The table lists the longitudinal speed of sound, elastic constant C13, lattice parameter c and entropy at 298 K of 11 crystals with the hcp structure, calculated with PBEsol in VASP.

| crystal | longitudinal speed of sound (km/s) | C13 (GPa) | c (Å) | entropy at 298 K (J/(K·mol of atoms)) |
|---|---|---|---|---|
| Y | 4.06 | 24 | 5.589 | 44 |
| Re | 5.53 | 246 | 4.442 | 37 |
| Ir | 5.17 | 258 | 4.408 | 37 |
| Pd | 4.62 | 146 | 4.563 | 37 |
| Ti | 6.12 | 82 | 4.592 | 32 |
| La | 2.58 | 19 | 5.950 | 61 |
| Sr | 2.74 | 4 | 6.884 | 55 |
| Zr | 4.58 | 72 | 5.119 | 41 |
| Hf | 3.72 | 74 | 4.989 | 45 |
| Os | 6.00 | 250 | 4.311 | 32 |
| Tc | 6.78 | 205 | 4.355 | 33 |

The longitudinal speed of sound ranges from 2.58 km/s for La to 6.78 km/s for Tc. In most cases, a crystal with a higher longitudinal speed of sound has a lower entropy at 298 K. One exception is Tc. It has a higher longitudinal speed of sound than Os, 6.78 km/s against 6.00 km/s, but a higher entropy at 298 K, 33 J/(K·mol of atoms) against 32 J/(K·mol of atoms).